# Crystals of space group P2/m compared by minimum optical phonon frequency and Poisson's ratio

This table collects 8 crystals of space group P2/m together with their minimum optical phonon frequency and Poisson's ratio. The values come from calculations with PET-OMat-S, run in UPET.

| crystal | min. optical phonon at Γ (cm⁻¹) | Poisson's ratio |
|---|---|---|
| CoNi2RuSi8 | 82 | 0.3848 |
| Co2CuAg3 | 48 | 0.3816 |
| CoNiPd2 | 53 | 0.3049 |
| Hf5TaN6 | 83 | 0.2973 |
| Fe5Ni3Pt2 | 80 | 0.2898 |
| Fe2Co2NiPd3 | 39 | 0.2679 |
| HfTiCr2N4 | -121 | 0.2509 |
| CaGa2C2 | 103 | 0.2409 |

Knowing the minimum optical phonon frequency of a crystal here does not tell you much about its Poisson's ratio. Phonon tables like this one list imaginary frequencies as negative values. Whenever one appears, the structure is not stable in this form.